Table of distance to the site's neighbours and density of states near the Fermi level for bismuth-doped crystals

For 12 bismuth-doped crystals, we calculated the distance to the site's neighbours and density of states near the Fermi level with PBE, using GPAW 26.7.0, and collect the results in the following table.

| crystal | crystal structure | defect | mean distance to neighbours (Å) | DOS within 0.4 eV of the Fermi level (states/eV per atom) |
|---|---|---|---|---|
| NbSiC2 | P6_3mc | Bi-doped, cell of 32 atoms | 2.3149 | 0.38 |
| Si5Ge3SnC3 | P3m1 | Bi-doped, cell of 36 atoms | 2.6006 | 0.15 |
| Si2Ge2C | R3m | Bi-doped, cell of 30 atoms | 2.6753 | 0.23 |
| CaSi2 | CdI2 type | Bi-doped, cell of 27 atoms | 2.7070 | 0.23 |
| Si3Ge4Sn | P3m1 | Bi-doped, cell of 32 atoms | 2.7205 | 0.15 |
| Si2Ge3Sn | P3m1 | Bi-doped, cell of 24 atoms | 2.8050 | 0.16 |
| GeSn | zinc blende | Bi-doped, cell of 32 atoms | 2.8099 | 0.13 |
| YAl2Ge2 | P-3m1 | Bi-doped, cell of 30 atoms | 2.8138 | 0.32 |
| SiGe2Sn3 | P3m1 | Bi-doped, cell of 24 atoms | 2.8508 | 0.14 |
| Cu2Sb | P4/nmm | Bi-doped, cell of 24 atoms | 2.8592 | 0.31 |
| Zr4Pt3RuSi4 | Pm | Bi-doped, cell of 24 atoms | 2.8611 | 0.48 |
| SbAs4 | C2/m | Bi-doped, cell of 30 atoms | 3.1072 | 0.16 |

The distance to the site's neighbours does not follow the density of states near the Fermi level in any obvious way here.